# Crystals that contain germanium: formation energy, bulk modulus and shear modulus

I run PET-MAD-S 1.6 calculations in UPET for 10 crystals that contain germanium, and the table shows the resulting formation energy, bulk modulus and shear modulus.

```
crystal,structure,formation energy (eV/atom),bulk modulus (GPa),shear modulus (GPa)
Hf2Ge3SnN8,Pm,-0.525,105,37.67
Si4Ge5Sn2C,Cm,0.241,76,43.57
VMoGe4,P2_1/m,-0.136,151,110.69
Cu2GeS3,Cm,-0.342,73,24.77
Si4GeC3,P-43m,0.161,165,130.15
TiW3Ge8,Pm,-0.037,152,102.31
GeSn6Pb9,R3m,0.137,36,14.16
Ca2Cd6SiGe,P4mm,-0.166,51,16.84
Ge4TeS3,Pm-3m,-0.055,60,33.48
TiW2Si5Ge,I4mm,-0.293,169,141.44
```

TiW2Si5Ge has the highest bulk modulus in the table, 169 GPa, and GeSn6Pb9 the lowest, 36 GPa. On the whole, the bulk modulus rises with the shear modulus: where the shear modulus is higher, the bulk modulus tends to be higher too. Si4Ge5Sn2C and Hf2Ge3SnN8 go against this: Si4Ge5Sn2C has the higher shear modulus (43.57 GPa against 37.67 GPa), yet its bulk modulus is lower, 76 GPa against 105 GPa. The crystals that contain tin (3 of them) have a mean bulk modulus of 72 GPa, the others one of 117 GPa.